Crystals of space group R3m: density and volume per atom

Calculated data: density and volume per atom of 16 crystals of space group R3m. Method: PBE. Program: VASP 6.6.1. Mean atomic mass does not depend on the calculations. The formula fixes it. Measured volumes are usually slightly smaller than those from PBE. The densities here are therefore slightly low.

```
crystal  mean atomic mass (u)  density (g/cm³)  volume per atom (Å³)
Li4Si                   11.17             1.16                  16.0
Na3AlO3                 20.56             2.21                  15.4
B                       10.81             2.64                   6.8
SbSe5                   86.10             2.98                  48.0
MgZrH4                  19.93             3.46                   9.6
Si2Ge                   42.93             3.53                  20.2
MgI2                    92.70             3.91                  39.4
ZnS                     48.72             4.01                  20.2
HfSiO4                  45.10             4.44                  16.9
GeSe5                   77.91             5.01                  25.8
CoO                     37.47             5.15                  12.1
GeSe                    75.80             5.34                  23.6
GaInSe                  87.84             5.53                  26.4
MgZn4O                  50.30             5.80                  14.4
Bi2Te3                 160.15             7.79                  34.1
PbSe                   143.09             7.88                  30.1
```

The largest volume per atom is that of SbSe5, at 48.0 Å³. The smallest volume per atom is that of B, at 6.8 Å³. The mean atomic mass follows the volume per atom in most cases. A larger volume per atom tends to mean a higher mean atomic mass.

Compare Li4Si with CoO. Li4Si has the larger volume per atom (16.0 Å³ against 12.1 Å³), but its mean atomic mass is lower (11.17 u against 37.47 u). SbSe5 and PbSe also break the trend. SbSe5 has the larger volume per atom (48.0 Å³ against 30.1 Å³), but its mean atomic mass of 86.10 u is lower than the 143.09 u of PbSe. The mean volume per atom is 30.8 Å³ over the 5 crystals that contain selenium. Over the others it is 18.6 Å³.